None of the values in this table are measured. The band gaps of these 15 crystals of space group P-4m2 come from PBE calculations carried out in ABINIT 10.8.3. Keep in mind that the structures were not relaxed with the same method: the relaxation was done with PBEsol. Unlike the other columns, the mean atomic mass needs no calculation, since the formula alone fixes it.

```
crystal,mean atomic mass (u),band gap (eV)
In2SbAs,107,0.00
SiGe2Pb,95,0.00
FeCoN2,36,0.00
Al2PN,25,0.00
Si2GeC,35,0.00
CuAgCl2,61,0.40
Al2SbAs,63,0.71
ZnCdTe2,108,0.92
CuAgI2,106,1.11
Zn3HgS4,66,1.21
ScNbO4,34,1.91
NbInO4,45,2.06
NbGaO4,38,2.39
YTaO4,56,2.44
TaAlO4,45,3.14
```

If we split the table, the 5 crystals that contain oxygen average 2.39 eV in band gap, and the rest average 0.43 eV. Knowing the mean atomic mass of a crystal here tells you little about its band gap.